Exercise on films that contain gallium: band gap, mean nearest-neighbour distance and work function

Using VASP at the PBE level, we computed the band gap, mean nearest-neighbour distance and work function of 18 films that contain gallium. The table collects these results.

```
crystal,crystal structure,film,band gap (eV),mean nearest-neighbour distance (Å),work function (eV)
GaW2N3(10-10),–,"8 Å, Ga at the surface",0.000,1.9464,5.8
Al4GaN5(100),C2/m,16.8 Å,0.000,1.9656,5.1
GaSe(11-20),NiAs type,5.8 Å,0.000,2.7141,5.0
GaCo(110),–,"12 Å, Ga at the surface",0.000,2.4567,4.8
GaN(001),rock salt,6.4 Å,0.000,2.1129,4.7
BeAlGaNi3(010),–,"12 Å, Ga at the surface",0.000,2.3576,4.6
TiGa2Co3(110),–,"12 Å, Ti at the surface",0.000,2.4682,4.6
GaRu2P(100),P2_1,4.8 Å,0.000,2.3626,4.6
Al2Ga4Sb4AsN(010),–,"9 Å, N at the surface",0.000,2.4593,4.6
V3Ga(010),Cmmm,8.3 Å,0.000,2.5360,4.5
Zn2GaNi3(110),P4/mmm,3.9 Å,0.000,2.4444,4.5
GaAuGe(111),–,"7 Å, Ge at the surface",0.000,2.6554,4.4
GaIn2Sb2P(010),Imm2,13.3 Å,0.000,2.6127,4.4
TiGaSb(100),Fdd2,4.0 Å,0.000,2.6342,4.4
GaInSb2(010),Cm,8.7 Å,0.000,2.8368,4.3
Al2GaAg3(11-20),–,"9 Å, Ga at the surface",0.000,2.7295,4.1
DyGa2(11-20),P6/mmm,4.3 Å,0.000,2.7447,3.8
Y2GaSn2As(010),Amm2,4.4 Å,0.000,2.8780,3.3
```

In most cases, the crystal with the larger mean nearest-neighbour distance has the smaller work function. GaSe(11-20) and Zn2GaNi3(110) go against this. The mean nearest-neighbour distance is larger for GaSe(11-20) (2.7141 Å) than for Zn2GaNi3(110) (2.4444 Å), whereas the work function of GaSe(11-20), 5.0 eV, is larger than that of Zn2GaNi3(110), 4.5 eV. Although GaSe(11-20) and DyGa2(11-20) agree closely in mean nearest-neighbour distance (2.7141 Å and 2.7447 Å), the work function of GaSe(11-20) is 5.0 eV and that of DyGa2(11-20) is 3.8 eV.